### Results for crystals that contain nitrogen: shear modulus and longitudinal speed of sound

We calculated the shear modulus and longitudinal speed of sound of 15 crystals that contain nitrogen with PET-MAD-S 1.6 as implemented in UPET, and the values are collected in the table.

| crystal | structure | shear modulus (GPa) | longitudinal speed of sound (km/s) |
|---|---|---|---|
| Ga5AsP3N | Cm | 55.9 | 5.85 |
| Hf2TaNbN4 | P3m1 | 181.3 | 6.14 |
| Ga2In4As3N3 | Cm | 38.8 | 4.82 |
| Sc3InN4 | Pm-3m | 144.0 | 8.45 |
| Al2Ga3Sb3N2 | Imm2 | 36.3 | 4.79 |
| Hf3Mo3CN5 | P2/m | 84.2 | 5.64 |
| CaMg2AsN | C2/m | 41.7 | 6.28 |
| ZrInN2 | P4/mmm | 114.9 | 6.80 |
| YGa2N3 | P-3m1 | 95.1 | 7.05 |
| TiNbN2 | P-3m1 | 193.1 | 8.49 |
| Nb4CN3 | Pmn2_1 | 185.6 | 7.95 |
| Nb4CN3 | Cmmm | 117.9 | 7.21 |
| Sc3In2N5 | Immm | 125.9 | 7.66 |
| TiNbCN | C2/m | 152.5 | 8.44 |
| Pt2BiN3 | P2_1 | 35.1 | 3.50 |

With 8.49 km/s, TiNbN2 showed the highest longitudinal speed of sound of all entries. At the other end, the longitudinal speed of sound of Pt2BiN3 was 3.50 km/s. Crystals with a higher shear modulus generally had a higher longitudinal speed of sound, although the trend was not strict. The trend was broken by Hf2TaNbN4 and Nb4CN3 (Cmmm): although the shear modulus was higher for Hf2TaNbN4 (181.3 GPa) than for Nb4CN3 (Cmmm) (117.9 GPa), the longitudinal speed of sound of Hf2TaNbN4 was lower, at 6.14 km/s against 7.21 km/s. A mean longitudinal speed of sound of 7.65 km/s was found for the 5 crystals that contain niobium, against 6.08 km/s for the others.